**Table of density of states near the Fermi level and maximum atomic spin moment: crystals that contain barium**

Below are density of states near the Fermi level and maximum atomic spin moment for 13 crystals that contain barium. The values come from WC calculations run in SIESTA 5.4.2. The crystal structures were relaxed beforehand with PBEsol. Mean atomic mass is a property of the formula, not a result of these runs.

```
crystal    structure  mean atomic mass (u)  DOS within 0.2 eV of the Fermi level (states/eV per atom)  max. spin moment of an atom (μB)
BaMnSbF       P4/nmm                 83.26                                                       0.57                             3.822
BaCrSb2       I4/mmm                108.21                                                       0.72                             3.519
BaLaFe2O6      Fm-3m                 48.39                                                       0.31                             2.891
Ba2TiFeO6     P4/mmm                 47.44                                                       0.16                             2.802
BaCoSO          Cmcm                 61.08                                                       0.62                             2.278
Ba2VCrS6       P-3m1                 57.00                                                       0.37                             2.277
BaFeO3      P6_3/mmc                 48.23                                                       0.30                             1.680
Ba2VGeS6       P-3m1                 59.06                                                       0.35                             1.139
Ba2CaOsO6      Fm-3m                 60.10                                                       0.54                             0.886
BaCoO3      P6_3/mmc                 48.85                                                       0.46                             0.777
Ba2TiRuO6     P4/mmm                 51.96                                                       0.37                             0.491
BaCo2As2      I4/mmm                 81.01                                                       0.87                             0.335
Ba2CuWO6       Fm-3m                 61.80                                                       0.39                             0.000
```

The maximum atomic spin moment ranges from 0.000 μB for Ba2CuWO6 to 3.822 μB for BaMnSbF. Here the density of states near the Fermi level varies without a clear connection to the maximum atomic spin moment.